For 10 crystals of three elements we calculated the maximum atomic spin moment, density of states near the Fermi level and degree of spin polarisation near the Fermi level with WC in SIESTA 5.4.2, and the table collects those values. One thing to keep in mind: the structures were relaxed beforehand with a different method, PBEsol. The mean atomic mass column is just worked out from the formula of each crystal.

\begin{tabular}{lrrrrr}
\hline
crystal & structure & mean atomic mass (u) & max. spin moment of an atom (μB) & DOS within 0.2 eV of the Fermi level (states/eV per atom) & degree of spin polarisation (\%) \\
\hline
Mn2BiAs & P-6m2 & 98.4 & 3.065 & 0.6 & 4 \\
Fe2PdPt & Pmmm & 103.3 & 2.917 & 0.6 & 50 \\
Fe2CoNi & P4/mmm & 57.3 & 2.768 & 1.2 & 75 \\
FeCo2Ni & I-4m2 & 58.1 & 2.569 & 0.8 & 57 \\
CoNi6Pt & R-3m & 75.8 & 1.880 & 1.6 & 67 \\
CrCoGe & P6\_3/mmc & 61.2 & 1.688 & 0.9 & 24 \\
K2MoCl6 & Fm-3m & 43.0 & 1.563 & 0.5 & 100 \\
Rb2OsBr6 & Fm-3m & 93.4 & 1.295 & 0.5 & 97 \\
Mn2NiS4 & C2/m & 42.4 & 1.169 & 0.7 & 10 \\
MnMoB8 & P2/m & 23.7 & 0.642 & 0.1 & 18 \\
\hline
\end{tabular}

Now compare maximum atomic spin moment with mean atomic mass: crystals with a larger maximum atomic spin moment mostly have a higher mean atomic mass too. If you compare Fe2CoNi with Rb2OsBr6, it goes against the trend. Fe2CoNi has the larger maximum atomic spin moment (2.768 μB against 1.295 μB), and still its mean atomic mass (57.3 u) is lower than that of Rb2OsBr6 (93.4 u). The maximum atomic spin moment spans from 0.642 μB for MnMoB8 up to 3.065 μB for Mn2BiAs.